Calculated values of density and mean nearest-neighbour distance follow for 10 crystals of space group R32. Method: PBEsol. Program: VASP. Mean atomic mass is taken from the formula rather than calculated.

```
crystal     mean atomic mass (u)  density (g/cm³)  mean nearest-neighbour distance (Å)
NaLiTa2Se6                 86.57            6.310                                2.557
Ta2InCuO6                  63.63            8.802                                2.068
Cr3Mo3Si2                  62.50            8.088                                2.398
SrTiIn2O6                  46.11            5.790                                2.003
SrZr3O6                    45.73            5.830                                2.101
Mg5In                      39.39            2.927                                3.149
ZnGeO3                     37.20            6.266                                1.929
NaLiNb2O6                  31.17            4.611                                2.017
ScAl3O6                    22.19            3.944                                1.910
KP2HO6                     19.80            4.107                                1.797
```

The density and the mean atomic mass broadly rise together in this table. One exception: ZnGeO3 has a higher density than SrTiIn2O6, 6.266 g/cm³ against 5.790 g/cm³, but a lower mean atomic mass, 37.20 u against 46.11 u. Why is SrTiIn2O6 less dense than ZnGeO3 when its atoms are heavier? They take up more room, at 13.224 Å³ per atom against 9.859 Å³. Density is mean atomic mass over volume per atom, and here the volume wins. For NaLiTa2Se6 and ZnGeO3 the density is nearly equal, 6.310 g/cm³ against 6.266 g/cm³, whilst the mean atomic mass is 86.57 u against 37.20 u. Ta2InCuO6 has the highest density in the table, at 8.802 g/cm³, and Mg5In the lowest, at 2.927 g/cm³.